Crystals of space group Amm2: transverse speed of sound, lattice parameter c, minimum optical phonon frequency and bulk modulus

We ran PET-OMat-S+D3(BJ) in UPET 0.3.1 on 7 crystals of space group Amm2. What came out is the transverse speed of sound, lattice parameter c, minimum optical phonon frequency and bulk modulus you see in the table.

\begin{tabular}{lrrrr}
\hline
crystal & transverse speed of sound (km/s) & c (Å) & min. optical phonon at Γ (cm⁻¹) & bulk modulus (GPa) \\
\hline
Al4P3N & 4.4 & 10.322 & 80 & 97 \\
GaBAsN & 2.5 & 9.978 & 156 & 88 \\
Al4AsP3 & 4.0 & 11.005 & 77 & 84 \\
InBAsN & 2.0 & 10.538 & 124 & 68 \\
Si3Ge4Pb & 2.6 & 11.547 & 18 & 57 \\
AlIn3Sb2P2 & 2.3 & 12.249 & 34 & 54 \\
AlGaIn2Sb3As & 2.1 & 12.470 & 30 & 50 \\
\hline
\end{tabular}

For the bulk modulus, the two ends are Al4P3N at 97 GPa and AlGaIn2Sb3As at 50 GPa. The lattice parameter c and the bulk modulus mostly pull in opposite directions. The crystals with the larger lattice parameter c tend to have the lower bulk modulus. The trend isn't perfect. Compare Al4P3N with GaBAsN. Lattice parameter c: 10.322 Å and 9.978 Å. Bulk modulus: 97 GPa and 88 GPa. So Al4P3N has the larger lattice parameter c, but its bulk modulus is higher.